Values of shear modulus, longitudinal speed of sound and transverse speed of sound obtained for crystals that contain ruthenium

Using VASP 6.6.1 with PBEsol, the shear modulus, longitudinal speed of sound and transverse speed of sound were computed for 11 crystals that contain ruthenium. The table below summarises the results.

| crystal | structure | shear modulus (GPa) | longitudinal speed of sound (km/s) | transverse speed of sound (km/s) |
|---|---|---|---|---|
| RhRu3 | Cu3Au type | 220.14 | 7.06 | 4.18 |
| FeRu | P4/mmm | 183.83 | 7.17 | 4.06 |
| AlRu3Si2 | P-3m1 | 126.38 | 7.09 | 3.84 |
| RuWO4 | P-42_1m | 108.57 | 6.96 | 3.48 |
| TiNbRu6 | P4/mmm | 130.17 | 6.45 | 3.43 |
| Ru2SnSeS2 | Pc | 80.02 | 5.76 | 3.29 |
| Zr2RuN | P6_3/mmc | 85.67 | 6.18 | 3.20 |
| Ga2CoRu | Heusler | 97.34 | 5.88 | 3.13 |
| Al4NiPtIrRu | Pmmm | 92.39 | 5.68 | 2.98 |
| HfRu | CsCl type | 105.02 | 5.02 | 2.73 |
| HfRuSi | half-Heusler | 36.44 | 4.74 | 1.95 |

- The shear modulus and the longitudinal speed of sound generally rose together: a higher shear modulus mostly went with a higher longitudinal speed of sound.
- One exception was HfRu, whose shear modulus of 105.02 GPa was higher than the 85.67 GPa of Zr2RuN, while its longitudinal speed of sound, 5.02 km/s, was lower than that of Zr2RuN, 6.18 km/s.
- The shear modulus ranged from 36.44 GPa for HfRuSi to 220.14 GPa for RhRu3.